## Calculated shear modulus and minimum optical phonon frequency of crystals of space group P3m1

This table covers 16 crystals of space group P3m1. For each crystal it gives the shear modulus and minimum optical phonon frequency. The values come from calculations with MACE-MPA-0+D3(BJ), run in MACE.

```
crystal	shear modulus (GPa)	min. optical phonon at Γ (cm⁻¹)
Ga3In5Te8	13.4	12
Al8Te2Se3S3	14.4	15
Mg2Hg4Te3Se3	11.9	16
Hf2TiSe3S3	24.0	16
TiSnSe2S2	18.0	20
BiPTe2	14.3	22
GaInS2	19.4	23
In6SbAs2P3	21.0	24
TiSn2SeS5	22.8	24
Mg3Zn2CdS6	19.3	27
MgZnCd2O4	23.1	33
Al2GaIn3N6	59.4	47
Hf4SeS7	25.7	50
ScGaO3	52.7	96
MgZnO2	42.5	127
YScAlN3	121.7	141
```

- In most cases, the crystal with the higher minimum optical phonon frequency also has the higher shear modulus.
- Compare Mg3Zn2CdS6 with Hf2TiSe3S3. The minimum optical phonon frequency is higher for Mg3Zn2CdS6 (27 cm⁻¹ against 16 cm⁻¹). The shear modulus is lower for Mg3Zn2CdS6 (19.3 GPa against 24.0 GPa). This runs against the tendency.
- The shear modulus ranges from 11.9 GPa for Mg2Hg4Te3Se3 to 121.7 GPa for YScAlN3.